### Table of Poisson's ratio, elastic constant C33 and elastic constant C44 for crystals of space group P4/mmm

The values of Poisson's ratio, elastic constant C33 and elastic constant C44 in this table are calculated, not measured. They come from PBEsol runs in the unnamed plane-wave code for 10 crystals of space group P4/mmm.

```
crystal    Poisson's ratio  C33 (GPa)  C44 (GPa)
Sc2AlN3              0.191        414     187.23
SrCaTi2O6            0.250        358     102.58
Al5AgWMo             0.246        288      95.74
Sr2HfTiO6            0.246        354      94.17
NaLaZr2O6            0.300        340      55.69
Ta5Mo3               0.372        361      43.94
MgZr2P3Cl            0.275        221      29.90
ZnPbSeS              0.298        152      21.73
BaYSe2F              0.269        159      19.20
YInF6                0.329        217      11.01
```

Ta5Mo3 has the highest Poisson's ratio in the table, at 0.372. Sc2AlN3 has the lowest, at 0.191. Sorting by Poisson's ratio roughly sorts by elastic constant C44 in the opposite direction. The match is not exact. Compare NaLaZr2O6 with BaYSe2F. The Poisson's ratio of NaLaZr2O6 is higher, at 0.300 versus 0.269. Its elastic constant C44, at 55.69 GPa versus 19.20 GPa, is higher all the same. Likewise, Ta5Mo3 has a higher Poisson's ratio than ZnPbSeS, at 0.372 compared with 0.298. Its elastic constant C44 of 43.94 GPa is nevertheless higher than the 21.73 GPa of ZnPbSeS.